## Formation energy and net spin moment per atom outside the frozen 4f shells of crystals of space group R-3m

The values in this table are formation energy and net spin moment per atom outside the frozen 4f shells for 8 crystals of space group R-3m, calculated in VASP at the PBE level. The mean atomic mass in the table is not a calculated result. It follows directly from the formula.

| crystal | mean atomic mass (u) | formation energy (eV/atom) | net moment per atom, without frozen 4f (μB) |
|---|---|---|---|
| SmCdCoCu4 | 82 | −0.085 | 0.13 |
| ErMn12C6 | 47 | −0.067 | 0.52 |
| Sm2Co6NiSi4 | 63 | −0.183 | 0.33 |
| Sm4Ni9Si3Ge2 | 76 | −0.576 | 0.00 |
| SmFe2Ni | 80 | −0.078 | 1.13 |
| Nd2Ti3Mn2Fe12 | 64 | 0.029 | 1.43 |
| TmFe9Cu2 | 67 | 0.117 | 1.51 |
| Pr2Ga2Fe15C3 | 59 | −0.073 | 1.38 |

The formation energy and the net spin moment per atom outside the frozen 4f shells broadly move together here. A higher formation energy usually means a larger net spin moment per atom outside the frozen 4f shells, though not in every case. SmCdCoCu4 and Sm2Co6NiSi4 are a case where the trend breaks. Although SmCdCoCu4 has the higher formation energy, at −0.085 eV/atom versus −0.183 eV/atom, its net spin moment per atom outside the frozen 4f shells is smaller, at 0.13 μB versus 0.33 μB.